We now look at 12 phosphorus-doped crystals. Their maximum gap near the Fermi level and maximum atomic spin moment, as given below, come from HSE06@PBE calculations carried out in GPAW 26.7.0. Before these calculations, the structures were relaxed with a different method, PBEsol.

```
crystal,crystal structure,defect,max. gap near the Fermi level (eV),max. spin moment of an atom (μB)
Si3GeO8,Cmmm,"P-doped, cell of 24 atoms",2.2,0.342
Cs6ZnSnS6,Cm,"P-doped, cell of 28 atoms",1.6,0.244
In6TeSe3S2,–,"P-doped, sheet, cell of 36 atoms",1.3,0.180
GeO2,P4_2/mnm,"P-doped, −2% biaxial strain in the (001) plane, cell of 24 atoms",1.3,0.304
GeSnO4,Cmmm,"P-doped, cell of 24 atoms",0.8,0.266
SnSiO4,P2_1,"P-doped, cell of 24 atoms",2.4,0.326
MgTa2O6,Pmn2_1,"P-doped, cell of 36 atoms",2.0,0.231
SnO2,rutile,"P-doped, +2% biaxial strain in the (001) plane, cell of 24 atoms",1.0,0.283
Al2GaInO6,Cm,"P-doped, cell of 30 atoms",1.4,0.240
ZrO2,P4_2/nmc,"P-doped, cell of 24 atoms",1.8,0.236
YNbSi2O8,I-4,"P-doped, cell of 24 atoms",1.4,0.567
KSrCO3F,P-6m2,"P-doped, cell of 42 atoms",2.2,0.291
```

The largest maximum atomic spin moment in the table belongs to P-doped YNbSi2O8 (0.567 μB). The smallest maximum atomic spin moment belongs to P-doped In6TeSe3S2 (0.180 μB). The maximum atomic spin moment does not follow the maximum gap near the Fermi level in any clear way across this table. For the 3 crystals that contain silicon, the mean maximum atomic spin moment comes to 0.412 μB. The remaining crystals average 0.253 μB.